**Calculated transverse speed of sound and formation energy of crystals that contain bismuth**

We calculated the transverse speed of sound and formation energy of 18 crystals that contain bismuth with SevenNet-l3i5, using SevenNet, and collected the results in the table.

| crystal | structure | transverse speed of sound (km/s) | formation energy (eV/atom) |
|---|---|---|---|
| Tl3BiSe3 | R3m | 0.7 | −0.36 |
| Cs2Pb3Bi | R-3m | 1.0 | −0.22 |
| SrMg2Bi2 | P-3m1 | 1.4 | −0.56 |
| AlGaIn4Bi4P2 | C222 | 1.5 | −0.01 |
| Ba5SrGaBiO2 | Pmm2 | 1.5 | −1.38 |
| In2Ni6BiSb | Pmm2 | 1.5 | −0.04 |
| CaMg2Bi2 | P-3m1 | 1.5 | −0.52 |
| In2Ni3Bi2 | C2/m | 1.6 | −0.07 |
| YCd4BiO4 | P4/mmm | 1.6 | −1.22 |
| Ba3Sr3GaBiO2 | P-4m2 | 1.6 | −1.39 |
| NaLiBi2O6 | R3 | 1.8 | −1.17 |
| In4BiAsP2 | R3m | 1.9 | −0.11 |
| NaZr2BiO6 | C2/m | 2.4 | −2.46 |
| LaTi2BiO6 | P4/mmm | 2.4 | −2.61 |
| LaScAlBiO6 | R3 | 2.7 | −2.62 |
| Na2Ca6BiSbO12 | R-3 | 3.1 | −2.26 |
| MgBiSbO6 | P4_2nm | 3.2 | −1.49 |
| Sr2AlBiO6 | P4/mmm | 3.7 | −2.16 |

Start with the extremes: the formation energy is highest for AlGaIn4Bi4P2, at −0.01 eV/atom, and lowest for LaScAlBiO6, at −2.62 eV/atom. Compare the formation energy and transverse speed of sound columns: a higher formation energy tends to go with a lower transverse speed of sound. Not every pair follows this. For In4BiAsP2 and Ba5SrGaBiO2 the formation energy is −0.11 eV/atom and −1.38 eV/atom, and the transverse speed of sound is 1.9 km/s and 1.5 km/s, so In4BiAsP2 has the higher formation energy but the higher transverse speed of sound. Take the 10 crystals that contain oxygen. Their mean formation energy is −1.88 eV/atom, against −0.24 eV/atom for the others.